# Maximum zone-centre phonon frequency without LO shift, lattice parameter a and minimum optical phonon frequency of crystals of space group Fm-3m that contain bromine: calculated values

The table below gives the maximum zone-centre phonon frequency without LO shift, lattice parameter a and minimum optical phonon frequency of 6 crystals of space group Fm-3m that contain bromine, calculated with PET-OMAD-S in UPET 0.3.1.

```
crystal	max. phonon at Γ, no LO shift (cm⁻¹)	a (Å)	min. optical phonon at Γ (cm⁻¹)
Cs3LaBr6	159.9	12.46	-38.45
Cs3LuBr6	161.4	12.04	-50.93
Na6CdBr8	199.1	11.85	49.04
Ag2SnBr6	230.1	10.09	-88.33
Ag2SeBr6	238.7	9.89	-88.21
Cs2PdBr6	256.6	10.57	42.28
```

Crystals with a higher maximum zone-centre phonon frequency without LO shift tend, on the whole, to have a smaller lattice parameter a. For Cs2PdBr6 and Ag2SnBr6 the tendency is reversed. The maximum zone-centre phonon frequency without LO shift is 256.6 cm⁻¹ for Cs2PdBr6 and 230.1 cm⁻¹ for Ag2SnBr6, while the lattice parameter a is 10.57 Å and 10.09 Å, so that the lattice parameter a of Cs2PdBr6 is larger despite its higher maximum zone-centre phonon frequency without LO shift. The mean lattice parameter a is 11.69 Å for the 3 crystals that contain caesium, against 10.61 Å for the rest.

The negative numbers among the phonon frequencies are the usual way of reporting imaginary frequencies. Where one appears, the structure cannot be considered stable in this form.